Crystals of space group P-3m1 that contain nickel: lattice parameter a and density

We tabulate the lattice parameter a and density for 10 crystals of space group P-3m1 that contain nickel. Every entry was calculated. The method is PET-MAD-S 1.6, and the program is UPET.

```
crystal      a (Å)  density (g/cm³)
Al3Ni2        4.02            4.865
NiCuSb2       4.06            8.338
CoNi2Si6      3.78            5.010
Al3CoNi2      4.04            6.116
Co2NiSi6      3.77            5.054
Ni2Pd7Sn2Sb   4.44           10.910
In3Ni2        4.39            8.768
Ni6Cu2PdSn3   4.21            9.824
CoNiAs2       3.56            8.094
ZnGa2Ni       4.00            6.718
```

The largest lattice parameter a belongs to Ni2Pd7Sn2Sb, with 4.44 Å. The smallest belongs to CoNiAs2, with 3.56 Å. Crystals with a higher density mostly have a larger lattice parameter a as well. This is a tendency, not a strict rule. CoNiAs2 and Al3Ni2 go against this tendency. CoNiAs2 has the higher density, 8.094 g/cm³ against 4.865 g/cm³. Yet its lattice parameter a is smaller, 3.56 Å against 4.02 Å. The 4 crystals that contain cobalt have a mean lattice parameter a of 3.79 Å. The remaining crystals average 4.19 Å.